**Density of states near the Fermi level and Fermi velocity of crystals of two elements**

Here we give the density of states near the Fermi level and Fermi velocity of 11 crystals of two elements. The values come from optB88-vdW calculations in CP2K. Before these calculations, all structures had been relaxed with PBEsol. The calculations do not give the mean atomic mass. We obtain it from the formula.

| crystal | mean atomic mass (u) | DOS within 0.2 eV of the Fermi level (states/eV per atom) | mean Fermi velocity (×10⁵ m/s) |
|---|---|---|---|
| NbN (NiAs type) | 53 | 0.2 | 4.834 |
| SiC (WC type) | 20 | 0.3 | 10.837 |
| CdAu (R-3m) | 155 | 0.3 | 12.178 |
| ScB2 (P6/mmm) | 22 | 0.3 | 5.863 |
| TiCu (P4/nmm) | 56 | 0.6 | 3.997 |
| ZrIr3 (Cu3Au type) | 167 | 0.7 | 5.306 |
| ZrHg3 (Cu3Au type) | 173 | 0.8 | 3.940 |
| Ta3Al (R-3m) | 142 | 0.8 | 4.420 |
| Ta2Mo (CdI2 type) | 153 | 0.9 | 4.678 |
| TiCo (P4/nmm) | 53 | 1.1 | 2.698 |
| Ti2W (I4/mmm) | 93 | 1.7 | 2.779 |

Of all crystals here, Ti2W has the highest density of states near the Fermi level. Its value is 1.7 states/eV per atom. The lowest density of states near the Fermi level belongs to NbN, with 0.2 states/eV per atom. Crystals with a higher Fermi velocity mostly have a lower density of states near the Fermi level. There are exceptions. NbN and SiC are a counterexample. With 10.837 ×10⁵ m/s against 4.834 ×10⁵ m/s, SiC has the higher Fermi velocity. But its density of states near the Fermi level is higher: 0.3 states/eV per atom, against 0.2 states/eV per atom for NbN. The mean density of states near the Fermi level is 1.1 states/eV per atom for the 3 crystals that contain titanium, and 0.5 states/eV per atom for the rest.